The following table gives calculated volume per atom and bulk modulus for 11 crystals of space group R3m. The calculations used PBE+D3(BJ) and were carried out in the unnamed plane-wave code.

| crystal | volume per atom (Å³) | bulk modulus (GPa) |
|---|---|---|
| ZnSiN2 | 10.488 | 180.4 |
| MgSiN2 | 10.782 | 159.7 |
| ZnSiCS | 15.414 | 69.1 |
| ZrTiTe2N | 19.309 | 63.5 |
| LiHO | 7.468 | 52.0 |
| AlSbTeSe2 | 25.342 | 37.7 |
| AgBiSbI | 30.198 | 36.3 |
| Cd2AsCl | 29.198 | 30.5 |
| InS | 26.214 | 29.8 |
| Ga2TeSe | 27.054 | 28.8 |
| Cd2AsI | 32.944 | 26.5 |

Sorting by bulk modulus and by volume per atom gives broadly opposite orders, since crystals with a higher bulk modulus tend to have a smaller volume per atom. When MgSiN2 and LiHO are compared, the tendency is reversed: MgSiN2 has the higher bulk modulus, 159.7 GPa against 52.0 GPa, yet its volume per atom is larger, 10.782 Å³ against 7.468 Å³. Of the crystals listed, Cd2AsI has the largest volume per atom (32.944 Å³) and LiHO has the smallest volume per atom (7.468 Å³).